### A table of distance to the site's neighbours, maximum atomic spin moment, change in volume per atom and maximum gap near the Fermi level for point defects in crystals that contain zinc

In this example, VASP and PBEsol were used to calculate the distance to the site's neighbours, maximum atomic spin moment, change in volume per atom and maximum gap near the Fermi level for 7 point defects in crystals that contain zinc, and the results are collected in the table below.

```
crystal      crystal structure                                            defect  mean distance to neighbours (Å)  max. spin moment of an atom (μB)  change in volume (%)  max. gap near the Fermi level (eV)
MgZnO2                    R-3m  25% Au, −1.5% biaxial strain in the (0001) plane                             2.28                             0.451                  4.52                                0.21
MgZnCdO3                P2_1/m                        Cu-doped, cell of 24 atoms                             2.22                             0.543                 -2.17                                0.49
K4ZnP2                    R-3m                        Si-doped, cell of 28 atoms                             2.29                             0.169                  1.64                                0.52
Mg2Zn3O5                   R3m                                          11.1% Mn                             2.02                             4.265                  0.54                                0.59
Mg2ZnCdS2O2                 Pm                                             25% N                             2.02                             0.396                  0.68                                0.71
Mg2ZnO3                  P-3m1                        Cu-doped, cell of 24 atoms                             2.13                             0.604                 -0.30                                1.88
MgZnMo2O8                   P2                        Ta-doped, cell of 24 atoms                             1.92                             0.097                  0.91                                2.49
```

A quick scan shows that the distance to the site's neighbours ranges from 1.92 Å for Ta-doped MgZnMo2O8 up to 2.29 Å for Si-doped K4ZnP2. As a general pattern, the distance to the site's neighbours tends to be smaller where the maximum gap near the Fermi level is larger. Some crystals may not follow it. Exceptions do occur, such as Cu-doped Mg2ZnO3 compared with Mg2Zn3O5 with 11.1% Mn. With 1.88 eV against 0.59 eV, Cu-doped Mg2ZnO3 has the larger maximum gap near the Fermi level, but its distance to the site's neighbours (2.13 Å) is larger than that of Mg2Zn3O5 with 11.1% Mn (2.02 Å).